### Calculated maximum atomic spin moments for crystals of space group C2/m that contain chlorine

Here are 6 crystals of space group C2/m that contain chlorine with their maximum atomic spin moments, calculated with LDA using GPAW 26.7.0. Before these calculations, I relaxed the structures with rev-vdW-DF2. The average atomic mass column needs no calculation beyond the formula itself.

```
crystal,mean atomic mass (u),max. spin moment of an atom (μB)
CuCl2,45,0.001
MoCl3,51,0.000
CoCl2,43,2.265
FeCl2,42,3.320
MnCdCl4,52,4.299
MnCl2,42,4.258
```

Between the mean atomic mass and the maximum atomic spin moment there is no clear connection in these results. Of all the crystals here, MnCdCl4 has the largest maximum atomic spin moment (4.299 μB) and MoCl3 the smallest (0.000 μB).